**Table of Debye temperature, effective hole mass, Poisson's ratio and static permittivity for crystals that contain aluminium**

The table lists Debye temperature, effective hole mass, Poisson's ratio and static permittivity for 7 crystals that contain aluminium, calculated at the PBEsol level with Quantum ESPRESSO.

| crystal | structure | elastic Debye temperature (K) | hole mass (mₑ) | Poisson's ratio | static relative permittivity |
|---|---|---|---|---|---|
| ScAl2GaN4 | Pm | 659 | 3.05 | 0.304 | 10.7 |
| ScAl2N3 | P3m1 | 629 | 1.76 | 0.346 | 10.5 |
| LiAlO2 | R-3m | 922 | 1.74 | 0.208 | 11.7 |
| Al5GaN6 | P31m | 839 | 0.63 | 0.256 | 8.9 |
| Al3As2N | Cmc2_1 | 463 | 0.49 | 0.286 | 13.3 |
| Al2AsP | Pmn2_1 | 436 | 0.34 | 0.278 | 11.2 |
| AlAs | wurtzite | 375 | 0.28 | 0.275 | 11.6 |

Among these crystals, the largest effective hole mass belongs to ScAl2GaN4 and the smallest effective hole mass to AlAs. The Debye temperature tends to follow the effective hole mass: a larger effective hole mass usually comes with a higher Debye temperature.

Compare ScAl2GaN4 with LiAlO2: the effective hole mass is 3.05 mₑ against 1.74 mₑ, while the Debye temperature is 659 K against 922 K, so the Debye temperature of ScAl2GaN4 is lower despite its larger effective hole mass. Similar effective hole masses (1.76 mₑ for ScAl2N3, 1.74 mₑ for LiAlO2) come here with clearly different Debye temperatures, 629 K and 922 K. Averaged over the 3 crystals that contain arsenic, the effective hole mass is 0.37 mₑ, compared with 1.79 mₑ for the rest.